The table lists density, volume per atom and formation energy for 14 crystals of four elements, calculated with PBE+D3(BJ) in VASP. Unlike the other values, the mean atomic mass follows directly from the formula.

```
crystal,density (g/cm³),mean atomic mass (u),volume per atom (Å³),formation energy (eV/atom)
WMo3Te2S6 (Pm),6.627,77,19.19,-0.76
HfW3Te2Se6 (P3m1),9.211,122,21.92,-0.54
AlSb2AsP2 (Cm),4.230,68,26.65,0.06
AlGa2B3Sb6 (P3m1),6.259,77,20.55,0.30
TaPt3Te2S6 (P-6m2),8.698,101,19.31,-0.24
BiSbAsN (R3m),8.193,105,21.26,0.39
AlAgBr2Cl2 (Cm),4.125,61,24.53,-1.09
NbMoSn2S8 (Pmm2),4.629,57,20.41,-0.52
Pt3ReSe2S6 (P2/m),8.538,93,18.18,-0.34
CuSbPBr (P3m1),5.709,74,21.54,-0.14
HfW2MoS8 (P-6m2),6.818,75,18.24,-1.04
ZnHgAsI (P3m1),6.632,117,29.28,-0.22
NaLiNbSe2 (P3m1),4.492,56,20.76,-0.70
AlB7Sb2N6 (Pm),3.420,27,13.06,-0.48
```

Of all entries, ZnHgAsI has the largest volume per atom, 29.28 Å³, and AlB7Sb2N6 the smallest, 13.06 Å³. Knowing the volume per atom of a crystal here says little about its formation energy. Compare Pt3ReSe2S6 and HfW2MoS8. Their volumes per atom nearly match at 18.18 Å³ and 18.24 Å³, while their formation energies stand clearly apart at −0.34 eV/atom and −1.04 eV/atom.